# Calculated maximum shift of a host atom, defect formation energy and gap between filled and empty levels of point defects in crystals that contain oxygen

Below are 8 point defects in crystals that contain oxygen with their maximum shift of a host atom, defect formation energy and gap between filled and empty levels. We computed them with PBEsol, using VASP.

```
crystal,crystal structure,defect,max. shift of a host atom (Å),defect formation energy (eV),gap between filled and empty levels (eV)
ZrTi2Pb3O9,Pm,"Zr-on-Ti antisite (5-fold site), cell of 30 atoms",0.128,-0.637,2.22
ZrTi3O8,Pm,"O interstitial, cell of 25 atoms",1.098,0.622,2.76
TiO2,P6_222,"O interstitial, cell of 28 atoms",0.351,0.916,2.48
Rh2O3,R-3c,"O interstitial, cell of 41 atoms",0.730,3.846,0.61
MgAlInO4,R3m,"O vacancy (next to 3 In and 1 Mg), cell of 27 atoms",0.055,4.704,1.47
Al2CoO4,spinel,"Co-on-Al antisite, cell of 28 atoms",0.017,4.735,0.55
BaTiO3,Amm2,"O vacancy (next to 2 Ti), cell of 29 atoms",0.162,5.589,0.00
SnSiO4,Cmmm,"Si vacancy, +0.8% biaxial strain in the (001) plane, cell of 23 atoms",0.364,13.523,0.00
```

Where the gap between filled and empty levels is larger, the defect formation energy is usually lower. The trend fails for the O interstitial in ZrTi3O8 and the Zr-on-Ti antisite in ZrTi2Pb3O9. The O interstitial in ZrTi3O8 has the larger gap between filled and empty levels of the two, 2.76 eV against 2.22 eV. Still, its defect formation energy is higher, at 0.622 eV against −0.637 eV. Defect energies are for neutral defects, with atoms exchanged with the pure elements.